# Crystals that contain lithium, with calculated transverse speed of sound and formation energy

Calculated data: transverse speed of sound and formation energy of 6 crystals that contain lithium. Method: PET-MAD-S 1.6. Program: UPET.

| crystal | structure | transverse speed of sound (km/s) | formation energy (eV/atom) |
|---|---|---|---|
| LiPSe2 | Cc | 2.0 | -0.5935 |
| LiIn3Sb2Te2 | P-4m2 | 1.7 | -0.5121 |
| Li5Zn | P-62m | 2.5 | -0.0576 |
| KLi3Tl2I3Br3 | Cm | 1.3 | -1.4520 |
| Li4AgAuSb2 | P-4m2 | 1.8 | -0.5430 |
| LiZnN | P-43m | 4.0 | -0.3655 |

- Li5Zn has the highest formation energy in the table, -0.0576 eV/atom. KLi3Tl2I3Br3 has the lowest formation energy, -1.4520 eV/atom.
- The transverse speed of sound follows the formation energy in most cases. A higher formation energy tends to mean a higher transverse speed of sound.
- Compare LiIn3Sb2Te2 with LiPSe2. LiIn3Sb2Te2 has the higher formation energy (-0.5121 eV/atom against -0.5935 eV/atom), but its transverse speed of sound is lower (1.7 km/s against 2.0 km/s).